A look at elastic constant C12, Fermi velocity and longitudinal speed of sound across crystals that contain gold

Below you'll find the elastic constant C12, Fermi velocity and longitudinal speed of sound of 7 crystals that contain gold. Everything was calculated in GPAW at the LDA level. The mean atomic mass is fixed by the formula alone and isn't an output of the calculations.

```
crystal                C12 (GPa)  mean Fermi velocity (×10⁵ m/s)  longitudinal speed of sound (km/s)  mean atomic mass (u)
CdAu3 (Cu3Au type)        155.60                          11.771                               3.414                   176
CuAu3 (Cu3Au type)        176.30                           8.191                               3.734                   164
LiAu3 (Cu3Au type)        127.48                           7.361                               3.519                   149
Ag3Au (Cu3Au type)        138.66                          10.784                               3.900                   130
ZnGaAu (half-Heusler)     106.01                          12.360                               3.457                   111
LiAuSn2 (P-3m1)            51.74                          10.067                               2.814                   110
AlGaAu (half-Heusler)     101.99                          11.686                               4.142                    98
```

There's a general trend here: the higher the elastic constant C12, the higher the mean atomic mass, more or less. One exception is CuAu3 against CdAu3: CuAu3 has the higher elastic constant C12 (176.30 GPa versus 155.60 GPa), but its mean atomic mass is lower, 164 u versus 176 u. The range of elastic constant C12 runs from 51.74 GPa for LiAuSn2 up to 176.30 GPa for CuAu3.